**Computed outward shift of the neighbours and maximum shift of a host atom for a set of point defects in crystals that contain tin**

The following table gives calculated values for the outward shift of the neighbours and maximum shift of a host atom of 15 point defects in crystals that contain tin. The calculations were carried out in UPET with PET-OMat-S.

```json
[
  {"crystal": "LiSn2SbO6", "crystal structure": "R3", "defect": "Sn vacancy (site 2 of 2), cell of 29 atoms", "mean outward shift of neighbours (Å)": 0.296, "max. shift of a host atom (Å)": 0.86},
  {"crystal": "CdCu2SnSe4", "crystal structure": "I-42m", "defect": "Se vacancy, cell of 31 atoms", "mean outward shift of neighbours (Å)": 0.333, "max. shift of a host atom (Å)": 0.74},
  {"crystal": "Si3Ge4Sn", "crystal structure": "Pmm2", "defect": "Sn vacancy, cell of 31 atoms", "mean outward shift of neighbours (Å)": -0.379, "max. shift of a host atom (Å)": 0.59},
  {"crystal": "Si4Ge3Sn3", "crystal structure": "R3m", "defect": "Sn vacancy (next to 4 Ge), cell of 29 atoms", "mean outward shift of neighbours (Å)": -0.546, "max. shift of a host atom (Å)": 0.58},
  {"crystal": "Mg4SiSnO8", "crystal structure": "P2/m", "defect": "Si-on-Mg antisite (6-fold site), cell of 28 atoms", "mean outward shift of neighbours (Å)": 0.057, "max. shift of a host atom (Å)": 0.53},
  {"crystal": "Si4Ge2SnC3", "crystal structure": "P3m1", "defect": "Ge-on-C antisite (site 2 of 3), cell of 30 atoms", "mean outward shift of neighbours (Å)": 0.327, "max. shift of a host atom (Å)": 0.49},
  {"crystal": "ZrSnSe4", "crystal structure": "Imma", "defect": "Se vacancy (next to 2 Sn and 1 Zr), cell of 23 atoms", "mean outward shift of neighbours (Å)": 0.290, "max. shift of a host atom (Å)": 0.46},
  {"crystal": "Si3Sn3N8", "crystal structure": "Pm", "defect": "Si-on-Sn antisite (site 2 of 3), cell of 28 atoms", "mean outward shift of neighbours (Å)": -0.249, "max. shift of a host atom (Å)": 0.36},
  {"crystal": "Ni2Cu3AgSn2", "crystal structure": "Pm", "defect": "Sn-on-Ni antisite (site 2 of 2), cell of 32 atoms", "mean outward shift of neighbours (Å)": 0.101, "max. shift of a host atom (Å)": 0.29},
  {"crystal": "Si3GeSn2N8", "crystal structure": "Pm", "defect": "N vacancy (site 6 of 8), cell of 27 atoms", "mean outward shift of neighbours (Å)": -0.103, "max. shift of a host atom (Å)": 0.18},
  {"crystal": "RbKSn2O3", "crystal structure": "R-3m", "defect": "Rb vacancy, cell of 27 atoms", "mean outward shift of neighbours (Å)": 0.154, "max. shift of a host atom (Å)": 0.16},
  {"crystal": "Si4GeSnN8", "crystal structure": "R3m", "defect": "N vacancy (next to 1 Ge and 3 Si), cell of 27 atoms", "mean outward shift of neighbours (Å)": 0.043, "max. shift of a host atom (Å)": 0.12},
  {"crystal": "Si2GeSnO8", "crystal structure": "Pmmm", "defect": "Ge-on-Si antisite (site 2 of 2), cell of 36 atoms", "mean outward shift of neighbours (Å)": 0.075, "max. shift of a host atom (Å)": 0.10},
  {"crystal": "SnAs", "crystal structure": "rock salt", "defect": "As-on-Sn antisite, cell of 32 atoms", "mean outward shift of neighbours (Å)": -0.062, "max. shift of a host atom (Å)": 0.06},
  {"crystal": "SnC", "crystal structure": "P6_3mc", "defect": "C vacancy (site 2 of 2), +0.8% biaxial strain in the (0001) plane, cell of 31 atoms", "mean outward shift of neighbours (Å)": -0.023, "max. shift of a host atom (Å)": 0.04}
]
```

For the crystals listed, maximum shift of a host atom and outward shift of the neighbours appear to be unrelated. It is useful to divide the table into two groups. For the 8 crystals that contain silicon, the mean outward shift of the neighbours is -0.097 Å. For the other crystals it is 0.156 Å.